Calculated maximum gap near the Fermi level and outward shift of the neighbours for point defects in crystals that contain gallium

Below are 12 point defects in crystals that contain gallium. For each, the table gives maximum gap near the Fermi level and outward shift of the neighbours as calculated with PBE in GPAW.

| crystal | crystal structure | defect | max. gap near the Fermi level (eV) | mean outward shift of neighbours (Å) |
|---|---|---|---|---|
| Al2Ga3As5 | Imm2 | As vacancy (site 2 of 3), cell of 29 atoms | 0.31 | -0.231 |
| AlGaInAs3 | Imm2 | In-on-Ga antisite, cell of 30 atoms | 0.36 | 0.130 |
| AlGa2As3 | P3m1 | Al vacancy, cell of 53 atoms | 0.38 | -0.167 |
| Ga3AlAs4 | Cm | Ga-on-Al antisite, cell of 32 atoms | 0.38 | 0.012 |
| GaCuSeS | I2_12_12_1 | Se vacancy, cell of 31 atoms | 0.49 | 0.027 |
| Al3Ga5As8 | P3m1 | Ga-on-Al antisite (site 3 of 3), cell of 48 atoms | 0.52 | 0.013 |
| AlGaS3 | C2/m | S-on-Al antisite, cell of 30 atoms | 0.62 | 0.102 |
| GaSe | – | Ga-on-Se antisite, sheet, cell of 36 atoms | 0.81 | 0.158 |
| Al5GaAs6 | Cm | Ga-on-Al antisite (site 2 of 5), cell of 36 atoms | 1.14 | 0.013 |
| Al2GaAs2P | P3m1 | Al-on-Ga antisite, cell of 24 atoms | 1.34 | -0.013 |
| GaS | – | S-on-Ga antisite, sheet, cell of 36 atoms | 1.37 | 0.157 |
| Ga2SeS | – | S-on-Se antisite, sheet, cell of 32 atoms | 2.01 | -0.028 |

No clear trend connects maximum gap near the Fermi level with outward shift of the neighbours for these crystals. For outward shift of the neighbours, the top value is 0.158 Å, for the Ga-on-Se antisite in GaSe. The bottom value is -0.231 Å, for the As vacancy in Al2Ga3As5. The 7 crystals that contain arsenic have a mean outward shift of the neighbours of -0.035 Å. The others have a mean outward shift of the neighbours of 0.083 Å.